## A table of maximum atomic spin moment and density of states near the Fermi level for point defects in crystals that contain cobalt

This table gathers maximum atomic spin moment and density of states near the Fermi level for 11 point defects in crystals that contain cobalt. All of them came from HSE06 calculations run in the unnamed code. The calculations started from structures that had already been relaxed with PBEsol.

| crystal | crystal structure | defect | max. spin moment of an atom (μB) | DOS within 0.4 eV of the Fermi level (states/eV per atom) |
|---|---|---|---|---|
| MnAlCo2 | Heusler | Ir-doped, cell of 32 atoms | 3.511 | 0.402 |
| Fe2Co3Ge | P-3m1 | Ni-doped, cell of 36 atoms | 3.325 | 0.102 |
| FeCo2Si | Heusler | Ru-doped, cell of 32 atoms | 3.316 | 0.104 |
| Co3Rh | Cu3Au type | Au-doped, cell of 32 atoms | 2.175 | 0.393 |
| TaCo2 | cubic Laves | V-doped, cell of 24 atoms | 2.167 | 0.676 |
| Co | hcp | 6.25% Ge | 2.046 | 0.278 |
| In2CoAu2 | P3m1 | middle pair of Cu dopants, cell of 30 atoms | 2.021 | 0.237 |
| HfCo2Sn | Heusler | Ni-doped, cell of 32 atoms | 1.490 | 0.129 |
| NbAlCo2 | Heusler | Nb-on-Co antisite, cell of 32 atoms | 1.430 | 0.214 |
| TaAlCo2 | Heusler | Hg-doped, cell of 32 atoms | 1.340 | 0.273 |
| CoSi | CsCl type | In-doped, cell of 32 atoms | 1.129 | 0.142 |

The density of states near the Fermi level ranged from 0.102 states/eV per atom for Ni-doped Fe2Co3Ge to 0.676 states/eV per atom for V-doped TaCo2. The densities of states near the Fermi level did not follow the maximum atomic spin moments in any evident way. Au-doped Co3Rh and V-doped TaCo2 matched closely in maximum atomic spin moment, with 2.175 μB and 2.167 μB, while their densities of states near the Fermi level of 0.393 states/eV per atom and 0.676 states/eV per atom were clearly apart.